Maximum atomic spin moment and work function for a set of films that contain cobalt

Here 8 films that contain cobalt are compared by their maximum atomic spin moment and work function, each value calculated with AM05 as implemented in SIESTA 5.4.2. Structural relaxation was not part of these runs: it had been done before with PBE.

```
crystal            crystal structure                     film  max. spin moment of an atom (μB)  work function (eV)
FeCoPd(100)                     I4mm                    5.6 Å                              3.11                 4.3
Fe4Co(001)                    I4/mmm                   14.3 Å                              3.08                 3.5
Fe2CoNi(110)                  P4/mmm                    6.2 Å                              2.93                 4.5
Fe2CoNi2(001)                      –  13 Å, Co at the surface                              2.72                 3.9
CoRh(11-20)                     R-3m                    7.9 Å                              1.99                 4.0
Fe3Co2Sb10(001)                    –   8 Å, Co at the surface                              1.48                 4.2
Al6Co2Cu4Pt3(001)                  –  13 Å, Co at the surface                              0.77                 3.9
Co3W(0001)                  P6_3/mmc                    4.1 Å                              0.75                 4.7
```

For this set, knowing maximum atomic spin moment tells us little about work function.